# Point defects in crystals that contain selenium: calculated defect formation energy and gap between filled and empty levels

For 10 point defects in crystals that contain selenium, the defect formation energy and gap between filled and empty levels were calculated with PBE using VASP, and the values are given below.

```
crystal      crystal structure                                                                         defect  defect formation energy (eV)  gap between filled and empty levels (eV)
Ge3SnTe2Se2                 Pm                                     Ge vacancy (site 1 of 3), cell of 31 atoms                           0.7                                      0.00
NaBiTeSe                   R3m                                            Bi-on-Te antisite, cell of 28 atoms                           1.7                                      0.00
Cd2SeS                      Pm                                      S vacancy (site 4 of 4), cell of 31 atoms                           2.5                                      1.09
Li2ZnSeO                P4/mmm                                            Zn-on-Li antisite, cell of 40 atoms                           2.1                                      0.00
Cd2TeSe                   P3m1                                            Te-on-Se antisite, cell of 36 atoms                           0.3                                      0.25
LiGaSe2                    R3m                                              Se interstitial, cell of 29 atoms                           1.1                                      0.36
Cd4SeS3                  P-43m                                             S-on-Se antisite, cell of 32 atoms                          -0.1                                      0.90
Cd2HgSeS2                 P3m1  Hg-on-Se antisite, +1.6% biaxial strain in the (0001) plane, cell of 24 atoms                           1.9                                      0.17
NaCrSe2                   R-3m                                              Li interstitial, cell of 29 atoms                           0.2                                      0.00
InCuSe2                   P3m1                                               H interstitial, cell of 37 atoms                           0.6                                      0.00
```

For the 3 entries that contain sulfur, the mean gap between filled and empty levels comes to 0.72 eV. The other entries give a mean of 0.09 eV. No clear relation between the gap between filled and empty levels and the defect formation energy is seen in this table. The energies listed are those of neutral defects, with the atoms added or removed taken from or given to the pure elements.